**The lattice parameter c and minimum direct gap of crystals of the CdI2 type**

This table gives the lattice parameter c and minimum direct gap for 6 crystals of the CdI2 type. The values come from calculations with vdW-DF-cx, done in VASP.

```
crystal	c (Å)	minimum direct gap (eV)
SiS2	5.8053	2.0
ZrS2	5.7815	1.5
HfSe2	6.1219	1.4
SiO2	4.6251	6.5
SiSe2	6.0783	1.1
SnSe2	6.0568	0.8
```

The minimum direct gap ranges from 0.8 eV for SnSe2 to 6.5 eV for SiO2. Most crystals with a larger minimum direct gap have a smaller lattice parameter c. The rule is not strict. HfSe2 and SnSe2 go against this tendency. The minimum direct gap of HfSe2 is larger, 1.4 eV against 0.8 eV. Yet its lattice parameter c is larger, 6.1219 Å against 6.0568 Å. Consider SiO2 6.5 eV, SiS2 2.0 eV, SiSe2 1.1 eV. Only one element changes, going down its group. The minimum direct gap drops each time. If only the 3 crystals that contain selenium are counted, the mean minimum direct gap is 1.1 eV. The other crystals give a mean of 3.3 eV.